GPAW calculations at the PBE+D3(BJ) level gave the band gap and electron affinity of 18 single layers shown in the table. Before the calculations, the structures were relaxed using PBEsol.

```
crystal     band gap (eV)  electron affinity (eV)
SnS2                1.645                     5.0
Bi2Se3              0.897                     5.0
SnSe2               0.836                     4.9
BiSbSe3             0.642                     4.9
Sb2Se3              0.545                     4.8
BiPS3               0.737                     4.8
BiAsS3              1.363                     4.4
InSe                1.699                     4.3
Si3Ge2SnP6          1.549                     4.1
SiGeP2              1.708                     4.0
GaTe                1.576                     3.7
GaSe                2.188                     3.6
MgCdCl4             4.595                     3.5
As2Se3              1.554                     3.4
As2Te3              0.913                     3.4
Na2SnH6Se6          2.031                     3.3
Na2SnH6S6           2.817                     2.8
Na2SnH6O6           3.993                     2.0
```

For the 3 crystals that contain sodium, the mean electron affinity is 2.7 eV. The rest have a mean of 4.3 eV. The electron affinity and the band gap tend to change in opposite directions: crystals with a larger electron affinity mostly have a smaller band gap. This does not hold for InSe and As2Te3: InSe has the larger electron affinity of the two, 4.3 eV compared with 3.4 eV, while its band gap of 1.699 eV is larger than the 0.913 eV of As2Te3.